Calculated values of lattice parameter c and minimum optical phonon frequency for 6 crystals of space group Cmc2_1 that contain sulfur follow. Method: PET-MAD-S 1.6. Program: UPET.

```
crystal     c (Å)  min. optical phonon at Γ (cm⁻¹)
Rb2S3      7.7397                               45
K2S3       7.4398                               60
Li2S3      7.2894                               64
Cs2S3      8.1059                               32
PdPt2S3    5.8596                               39
Ag2SnSeS2  6.8260                               18
```

Across these crystals, lattice parameter c and minimum optical phonon frequency vary without a clear connection. In the series K2S3 7.4398 Å, Rb2S3 7.7397 Å, Cs2S3 8.1059 Å, one element moves down its group and the lattice parameter c rises at each step.